**Computed density of states near the Fermi level and net spin moment per atom for crystals that contain germanium**

Using CP2K 2026.2 with LDA, I obtained the density of states near the Fermi level and net spin moment per atom of 15 crystals that contain germanium, listed in the table below. I took the geometries from a prior relaxation with PBEsol.

| crystal | structure | DOS within 0.2 eV of the Fermi level (states/eV per atom) | net moment per atom (μB) |
|---|---|---|---|
| La2NiGeO6 | P4/mmm | 0.1 | 0.1 |
| MgMnGe2N4 | Cm | 0.1 | 0.6 |
| CrGe2S3 | Immm | 0.3 | 0.7 |
| MgCuGeSnO6 | R3 | 0.4 | 0.1 |
| Fe6Ge2B | P-62m | 0.5 | 1.4 |
| MgMnGe | P4/nmm | 0.5 | 0.7 |
| CaMn2Ge2 | I4/mmm | 0.5 | 0.9 |
| VGe3 | Pm-3n | 0.6 | 0.4 |
| Cu2SiGeO6 | R3 | 0.6 | 0.2 |
| Fe6Ge2C | P-62m | 0.7 | 1.4 |
| MnCoGe | P6_3/mmc | 0.7 | 1.0 |
| Fe3Ge | Cu3Au type | 0.8 | 1.6 |
| FeGe | P2_13 | 0.8 | 0.5 |
| CrFeSiGe | P2_1 | 0.8 | 0.4 |
| LaMnGe | P4/nmm | 0.9 | 0.6 |

The density of states near the Fermi level and the net spin moment per atom do not appear to be related in any clear way here. I find a mean net spin moment per atom of 0.1 μB for the 3 crystals that contain oxygen, and 0.8 μB for the rest.